The table lists the elastic constant C12 and density of 12 crystals of space group P-6m2, calculated with HSE06 in the unnamed plane-wave code.

```
crystal     C12 (GPa)  density (g/cm³)
Ta3WN4          236.3           15.476
Ta3MoN4         230.6           13.769
TaRuGe          242.5           12.977
RuMoGe          291.9           10.466
NbRuGe          233.4            9.752
VRuGe           291.9            9.060
V3MoN4          204.0            7.286
Ti3MoN4         222.9            6.404
Sr2NiCuSb2       60.0            5.792
Sr2NiCuAs2       63.4            5.615
LaAlGa           37.2            5.292
Sr2NiCuP2        66.8            4.892
```

Sorted by elastic constant C12, the crystals fall roughly into the same order by density. A higher elastic constant C12 usually comes with a higher density. The tendency does not hold for VRuGe and Ta3MoN4. The elastic constant C12 of VRuGe, 291.9 GPa, is higher than that of Ta3MoN4, 230.6 GPa, but its density, 9.060 g/cm³, is lower than the 13.769 g/cm³ of Ta3MoN4. Of the crystals in the table, 3 contain nickel. Their mean elastic constant C12 is 63.4 GPa, against 221.2 GPa for the remaining crystals. The series VRuGe 291.9 GPa, NbRuGe 233.4 GPa, TaRuGe 242.5 GPa, in which only one element changes down a group of the periodic table, shows no steady trend in elastic constant C12. Compare Ta3WN4 and NbRuGe. Their elastic constants C12, 236.3 GPa and 233.4 GPa, are close, while their densities, 15.476 g/cm³ and 9.752 g/cm³, differ markedly.